# Calculated Young's modulus, longitudinal speed of sound, mean nearest-neighbour distance and transverse speed of sound of crystals that contain cobalt

For 7 crystals that contain cobalt, the table shows the Young's modulus, longitudinal speed of sound, mean nearest-neighbour distance and transverse speed of sound. These were obtained from PET-OMat-S calculations in UPET. A calculated crystal is not necessarily one that can be made. These calculations do not decide this. Some of the crystals here are known only on paper.

```
crystal              structure  Young's modulus (GPa)  longitudinal speed of sound (km/s)  mean nearest-neighbour distance (Å)  transverse speed of sound (km/s)
TaCo                 CsCl type                 136.56                               4.367                               2.6642                              1.90
Co2NiCu11Pt2            I4/mmm                 153.31                               4.726                               2.5376                              2.30
CoNi2Pt3                  P2/m                 232.84                               4.458                               2.6361                              2.38
FeCoRuGe                  P3m1                 191.91                               5.563                               2.4819                              2.76
CoIr                    P4/mmm                 360.42                               5.022                               2.5947                              2.98
Sc2Co3Ru3C2              P-4m2                 284.26                               6.715                               2.1233                              3.75
YCoO3         cubic perovskite                 240.21                               6.859                               2.0161                              3.88
```

As a tendency, the longitudinal speed of sound is lower in crystals whose mean nearest-neighbour distance is larger. This does not hold for every pair. CoIr does not fit the pattern when set beside Co2NiCu11Pt2. Its mean nearest-neighbour distance is larger (2.5947 Å against 2.5376 Å). Its longitudinal speed of sound is higher (5.022 km/s against 4.726 km/s). The mean nearest-neighbour distance is largest for TaCo, with 2.6642 Å. It is smallest for YCoO3, with 2.0161 Å.